## Computed density of states near the Fermi level and density of crystals that contain germanium

This table gives calculated values of the density of states near the Fermi level and density for 17 crystals that contain germanium. The calculations used PBEsol and were carried out in VASP.

```
crystal      structure  DOS within 0.2 eV of the Fermi level (states/eV per atom)  density (g/cm³)
LaScGe          I4/mmm                                                       1.28              5.7
YScGe           I4/mmm                                                       1.27              5.1
Cr3Ge             Cmmm                                                       0.88              7.9
NiRuGe        P6_3/mmc                                                       0.83             10.1
Sr2Mn2SiGe        Pmm2                                                       0.78              4.5
Co3RuSi2Ge2         Cm                                                       0.59              7.8
AlMoGe          P3_212                                                       0.57              7.3
Zr2Si3Ge3C2        R3m                                                       0.56              4.8
Hf2Ni2Si3Ge         Pm                                                       0.51              8.8
Ti2SiGe           Pmma                                                       0.50              4.8
Zr4SiGe3          Pmm2                                                       0.36              6.1
CaNiGeH         P4/nmm                                                       0.36              4.9
SrPtGe3           I4mm                                                       0.32              8.2
CoPd3Si2Ge2         Pm                                                       0.29              8.4
GeSnPb4           P3m1                                                       0.22              7.6
SrAl2Ge2         P-3m1                                                       0.12              4.2
Ge5C3             Pmm2                                                       0.11              5.9
```

No evident connection between the density of states near the Fermi level and the density can be discerned in these data.